# Crystals of space group R3c that contain oxygen compared by density of states near the Fermi level, net spin moment per atom and lattice parameter a

For 10 crystals of space group R3c that contain oxygen we computed the density of states near the Fermi level, net spin moment per atom and lattice parameter a at the PBEsol level in VASP. The results are given in the following table.

```
crystal	DOS within 0.2 eV of the Fermi level (states/eV per atom)	net moment per atom (μB)	a (Å)
VGaO3	0.59	0.40	5.025
TiAlO3	0.50	0.20	4.962
TiGaO3	0.56	0.20	5.095
VMnO3	0.50	1.19	5.045
CrSnO3	0.46	0.00	5.391
FeRuO3	0.58	0.73	4.826
TiIrO3	0.75	0.17	4.891
MnBiO3	0.14	0.80	5.525
NiSbO3	0.43	0.32	5.289
CrNiO3	0.66	0.29	4.849
```

For the density of states near the Fermi level, the range runs from 0.14 states/eV per atom for MnBiO3 up to 0.75 states/eV per atom for TiIrO3. The density of states near the Fermi level and the lattice parameter a mostly move in opposite directions here. A crystal with a higher density of states near the Fermi level usually has a smaller lattice parameter a. For TiIrO3 against FeRuO3 it works the other way: the higher density of states near the Fermi level belongs to TiIrO3 (0.75 states/eV per atom against 0.58 states/eV per atom), but the lattice parameter a of TiIrO3 is larger (4.891 Å against 4.826 Å).